### Calculated outward shift of the neighbours, gap between filled and empty levels, maximum shift of a host atom and defect formation energy of point defects in crystals that contain zinc

For each of 7 point defects in crystals that contain zinc, the table gives the outward shift of the neighbours, gap between filled and empty levels, maximum shift of a host atom and defect formation energy, computed with PBE using the VASP code.

```
crystal     crystal structure                                                                        defect  mean outward shift of neighbours (Å)  gap between filled and empty levels (eV)  max. shift of a host atom (Å)  defect formation energy (eV)
Mg2ZnO3                 P-3m1                                           Mg-on-Zn antisite, cell of 24 atoms                                −0.027                                       3.1                          0.027                          −2.9
Mg3Zn3SeS5               P3m1                             Zn-on-Mg antisite (site 3 of 3), cell of 36 atoms                                −0.071                                       1.7                          0.081                           1.3
Mg5Zn3O8                 C2/m                                     O vacancy (site 3 of 4), cell of 31 atoms                                −0.066                                       1.6                          0.288                           4.7
Mg3Zn2CdO6               P3m1                             Zn-on-Mg antisite (site 2 of 3), cell of 36 atoms                                 0.016                                       0.9                          0.020                           2.5
ZnTe                    I-4m2  Te-on-Zn antisite, −1.2% biaxial strain in the (001) plane, cell of 32 atoms                                 0.301                                       0.8                          0.433                           3.6
MgZnO2                    R3m                                                  Mg vacancy, cell of 27 atoms                                 0.244                                       0.0                          0.252                           8.2
MgZn3Te4                P-43m                                                  Mg vacancy, cell of 31 atoms                                −0.244                                       0.0                          0.244                           3.1
```

Where the defect formation energy is higher, the gap between filled and empty levels is usually smaller. One pair that breaks the pattern is the O vacancy in Mg5Zn3O8 and the Mg vacancy in MgZn3Te4. Although the O vacancy in Mg5Zn3O8 has a higher defect formation energy (4.7 eV, compared with 3.1 eV for the Mg vacancy in MgZn3Te4), its gap between filled and empty levels is larger (1.6 eV, compared with 0.0 eV). Each defect carries no charge, and its energy assumes that atoms are exchanged with the pure elements.